Here we give the density of states near the Fermi level, formation energy and mean nearest-neighbour distance of 7 crystals that contain tin. The values come from PBEsol calculations in VASP. The mean atomic mass needs no calculation. The formula fixes it.

| crystal | DOS within 0.2 eV of the Fermi level (states/eV per atom) | formation energy (eV/atom) | mean nearest-neighbour distance (Å) | mean atomic mass (u) |
|---|---|---|---|---|
| GeSnC (P3m1) | 0.378 | 0.6235 | 2.1303 | 67.8 |
| CuAgPdSn (Pmmm) | 0.367 | -0.1751 | 2.7586 | 99.1 |
| CoCu2Sn (Pmmn) | 0.619 | 0.0468 | 2.5560 | 76.2 |
| CoNiAu2Sn4 (C2/m) | 0.513 | -0.2368 | 2.5920 | 123.3 |
| Hf3Nb3SnSb (R3) | 1.254 | -0.2595 | 2.7613 | 131.8 |
| Si5Ge2SnC2 (R3m) | 0.270 | 0.4453 | 2.1179 | 42.8 |
| Co3AuSn4 (C2/m) | 0.613 | -0.1233 | 2.5489 | 106.1 |

The formation energy ranges from -0.2595 eV/atom for Hf3Nb3SnSb to 0.6235 eV/atom for GeSnC. In most cases, a crystal with a higher mean atomic mass has a lower formation energy. This is a tendency, not a law. Compare GeSnC and Si5Ge2SnC2: mean atomic mass 67.8 u and 42.8 u, formation energy 0.6235 eV/atom and 0.4453 eV/atom. Here the crystal with the higher mean atomic mass has the higher formation energy, against the trend.